For 8 crystals that contain sulfur, density, band gap and mean nearest-neighbour distance were calculated with PBEsol+U in SIESTA and are tabulated below.

```
crystal	structure	density (g/cm³)	band gap (eV)	mean nearest-neighbour distance (Å)
MgSO4	Cmcm	3.0	5.352	1.59
CoSO4	Cmcm	3.9	2.711	1.59
BaSrCu2S2F2	P4mm	5.4	2.140	2.45
CaCo2S4	spinel	3.7	1.335	2.35
CuInS2	P6_3/mmc	4.5	1.128	2.26
BaTiSO2	P4/mmm	5.1	0.858	2.29
Zr2HfTiS8	I-42m	4.6	0.686	2.45
Zr2HfTiS8	P-4m2	4.7	0.605	2.52
```

Crystals with a larger mean nearest-neighbour distance mostly have a smaller band gap. An exception is BaSrCu2S2F2: its mean nearest-neighbour distance is larger than that of BaTiSO2 (2.45 Å against 2.29 Å), yet its band gap is larger (2.140 eV against 0.858 eV).